## Crystals of space group Pm-3m: mean nearest-neighbour distance, minimum optical phonon frequency and density of states near the Fermi level

I calculated the mean nearest-neighbour distance, minimum optical phonon frequency and density of states near the Fermi level of 6 crystals of space group Pm-3m with PBE, using CP2K, and the table lists the results.

```
crystal  mean nearest-neighbour distance (Å)  min. optical phonon at Γ (cm⁻¹)  DOS within 0.2 eV of the Fermi level (states/eV per atom)
RhRu3N                                2.1661                          -185.74                                                       1.06
Sc3CdC                                2.4693                           114.83                                                       1.29
ZrHf3N4                               2.2678                           142.64                                                       0.32
NbO                                   2.1170                           146.39                                                       0.38
Sc3NbN4                               2.2327                           219.08                                                       0.21
Ti4C3N                                2.1564                           284.81                                                       0.22
```

I find the highest minimum optical phonon frequency for Ti4C3N and the lowest for RhRu3N, at 284.81 cm⁻¹ and -185.74 cm⁻¹ respectively. Where one crystal has a higher density of states near the Fermi level than another, its minimum optical phonon frequency is usually lower. The tendency does not hold for Sc3CdC and RhRu3N: with 1.29 states/eV per atom the density of states near the Fermi level of Sc3CdC is higher than the 1.06 states/eV per atom of RhRu3N, while the minimum optical phonon frequency of Sc3CdC, 114.83 cm⁻¹, is higher than that of RhRu3N, -185.74 cm⁻¹. I list imaginary phonon frequencies in the table as negative numbers. Any such entry shows that the structure, as given, is not stable.